The table below lists the work function and density of states near the Fermi level of 9 films with (110) faces, as calculated with PBE in GPAW. Prior to these calculations, the crystal structures had been relaxed with PBEsol.

| crystal | crystal structure | film | work function (eV) | DOS within 0.2 eV of the Fermi level (states/eV per atom) |
|---|---|---|---|---|
| Li2AlAg(110) | F-43m | 4.4 Å | 3.27 | 0.322 |
| HfC(110) | rock salt | 9.8 Å | 3.51 | 0.316 |
| HfCu(110) | CsCl type | 4.5 Å | 3.91 | 1.476 |
| NbWC2(110) | P4/mmm | 6.6 Å | 4.03 | 0.582 |
| Al5Cu2(110) | – | 10 Å, Cu at the surface | 4.25 | 0.327 |
| AlCu(110) | P4/mmm | 11.8 Å | 4.45 | 0.340 |
| V(110) | bcc | 16.7 Å | 4.76 | 1.654 |
| PdRh(110) | P4/mmm | 5.8 Å | 4.98 | 1.923 |
| AgSe(110) | zinc blende | 10.3 Å | 5.76 | 0.876 |

The values of density of states near the Fermi level are bounded by those of PdRh(110) and HfC(110), at 1.923 states/eV per atom and 0.316 states/eV per atom respectively. On the whole, density of states near the Fermi level and work function move in the same direction across the table, although individual crystals depart from this. One departure from the trend concerns HfCu(110) and AlCu(110). With a density of states near the Fermi level of 1.476 states/eV per atom, HfCu(110) lies above AlCu(110) at 0.340 states/eV per atom, but its work function, 3.91 eV, is smaller than that of AlCu(110), 4.45 eV. For the 3 entries that contain aluminium, the mean density of states near the Fermi level amounts to 0.330 states/eV per atom, as against 1.138 states/eV per atom for the remainder.